## Distance to the site's neighbours and change in volume per atom of zinc-doped crystals that contain selenium

Calculated distance to the site's neighbours and change in volume per atom for 6 zinc-doped crystals that contain selenium (SevenNet-0, SevenNet).

| crystal | crystal structure | defect | mean distance to neighbours (Å) | change in volume (%) |
|---|---|---|---|---|
| InCuSe2 | I-42d | Zn-doped, cell of 32 atoms | 2.503 | -1.7 |
| Sc2MnSe4 | I4_1/amd | Zn-doped, cell of 28 atoms | 2.506 | -0.4 |
| LiGaSe2 | I-42d | Zn-doped, cell of 32 atoms | 2.530 | 0.0 |
| CdPbSeS | R3m | Zn-doped, cell of 28 atoms | 2.883 | 0.1 |
| NaBiSeS | R3m | Zn-doped, cell of 28 atoms | 2.849 | 0.7 |
| VCu3Se4 | P-43m | Zn-doped, cell of 32 atoms | 2.487 | 0.9 |

Zn-doped CdPbSeS has the largest distance to the site's neighbours, at 2.883 Å. Zn-doped VCu3Se4 has the smallest, at 2.487 Å. Between the distance to the site's neighbours and the change in volume per atom there is no clear connection in this set. Similar distance to the site's neighbours, different change in volume per atom: Zn-doped InCuSe2 has 2.503 Å and -1.7 %, Zn-doped Sc2MnSe4 has 2.506 Å and -0.4 %.